Calculated effective hole mass, volume per atom and density of crystals that contain phosphorus

The table below lists the effective hole mass, volume per atom and density of 13 crystals that contain phosphorus, as calculated with r2SCAN+D3(BJ) in GPAW 26.7.0. The mean atomic mass given in the table is not a result of the calculations but follows directly from the formula.

```
crystal      structure  mean atomic mass (u)  hole mass (mₑ)  volume per atom (Å³)  density (g/cm³)
LiZnP     half-Heusler                    34            0.25                  15.1              3.8
CaZn2P2          P-3m1                    47            0.24                  18.6              4.2
Li3P            P6/mmm                    13            0.68                  19.4              1.1
GaP               R-3m                    50            0.24                  20.4              4.1
Al3AsP2           Imm2                    36            0.37                  21.1              2.9
Ga2AsP           P-4m2                    61            0.18                  21.4              4.8
Al2AsP             R3m                    40            0.31                  21.5              3.1
Al3As2P           P3m1                    44            0.30                  21.8              3.3
AlGaInP3          P3m1                    51            0.28                  21.9              3.8
CaCd2P2          P-3m1                    65            0.22                  22.0              4.9
AlIn3P4             Cm                    62            0.25                  24.0              4.3
In3AsP2           Imm2                    80            0.14                  26.2              5.1
SnPBr             P3m1                    77            0.62                  26.8              4.7
```

A higher density is, for the most part, accompanied by a smaller effective hole mass. One departure concerns SnPBr and LiZnP. With a density of 4.7 g/cm³, SnPBr exceeds LiZnP (3.8 g/cm³), while its effective hole mass, at 0.62 mₑ, is larger than that of LiZnP, at 0.25 mₑ. Within this set, the largest effective hole mass belongs to Li3P (0.68 mₑ), while the smallest effective hole mass is found for In3AsP2 (0.14 mₑ).